A table of crystals of space group F-43m and their formation energy, elastic constant C44 and bulk modulus

Here are 9 crystals of space group F-43m with their formation energy, elastic constant C44 and bulk modulus. None of these numbers were measured. They come from PBE calculations run in VASP.

```
crystal    formation energy (eV/atom)  C44 (GPa)  bulk modulus (GPa)
TaAlWMo                        0.0697      98.35                 212
MnAlCoSi                      −0.4440     122.14                 207
TiAlWMo                       −0.1255      95.66                 193
AlNiAgRu                       0.0217      76.69                 166
Sc2ZnN2F2                     −1.8455      49.16                  98
Al5AuS8                       −0.9168      49.69                  87
Li2InPt                       −0.5751      43.02                  73
Li2CdPt                       −0.4589      32.83                  66
KNaTiF6                       −3.2375      12.74                  32
```

The elastic constant C44 ranges from 12.74 GPa for KNaTiF6 up to 122.14 GPa for MnAlCoSi. In most cases, the crystal with the higher elastic constant C44 also has the higher bulk modulus.

Not every crystal fits. MnAlCoSi has a higher elastic constant C44 than TaAlWMo, 122.14 GPa against 98.35 GPa. Yet its bulk modulus is lower, 207 GPa against 212 GPa. 5 crystals in the table contain aluminium. Their mean elastic constant C44 is 88.51 GPa. For the rest, it is 34.44 GPa.